Calculated values of density of states near the Fermi level and Fermi velocity for crystals that contain hafnium

The table lists the density of states near the Fermi level and Fermi velocity of 6 crystals that contain hafnium, which we calculate with PBEsol in ABINIT. All structures have already been relaxed with PBE, and we use them as they are. We add the mean atomic mass from the formula. It is not a result of the calculations.

\begin{tabular}{lrrr}
\hline
crystal & DOS within 0.2 eV of the Fermi level (states/eV per atom) & mean atomic mass (u) & mean Fermi velocity (×10⁵ m/s) \\
\hline
HfTiC2 (P4/mmm) & 0.152 & 62.6 & 5.3 \\
HfNbC2 (P4/mmm) & 0.304 & 73.9 & 6.9 \\
ScHfRu2 (P4/mmm) & 0.458 & 106.4 & 6.1 \\
YHfRu2 (P4/mmm) & 0.419 & 117.4 & 6.7 \\
HfPbSbN (P3m1) & 0.424 & 130.4 & 8.2 \\
HfMo (Cmmm) & 1.079 & 137.2 & 5.3 \\
\hline
\end{tabular}

The density of states near the Fermi level ranges from 0.152 states/eV per atom for HfTiC2 to 1.079 states/eV per atom for HfMo. We see mean atomic mass and density of states near the Fermi level move together in most rows: a crystal with a higher mean atomic mass usually has a higher density of states near the Fermi level. YHfRu2 and ScHfRu2 go against this tendency: YHfRu2 has the higher mean atomic mass (117.4 u against 106.4 u), yet its density of states near the Fermi level is lower, 0.419 states/eV per atom against 0.458 states/eV per atom.